### Calculated formation energy and lattice parameter b of crystals of space group Immm that contain sulfur

The table lists the formation energy and lattice parameter b of 7 crystals of space group Immm that contain sulfur. The values were calculated with HSE06 in VASP.

```
crystal,formation energy (eV/atom),b (Å)
CaS2,-1.3754,5.093
MgPb2S3,-0.8221,5.815
MgSn2S3,-0.6844,5.693
SrS2,-1.4681,5.330
Ba3Se2S,-2.2948,6.562
BaS2,-1.5566,5.615
MgCd2S3,-0.9094,5.379
```

In this table, the lattice parameter b and the formation energy show no clear relation. Down the group, the lattice parameter b rises at each step: CaS2 5.093 Å, SrS2 5.330 Å, BaS2 5.615 Å. The lattice parameter b of Ba3Se2S is 6.562 Å. This is the largest value in the table. The lattice parameter b of CaS2 is the smallest, at 5.093 Å.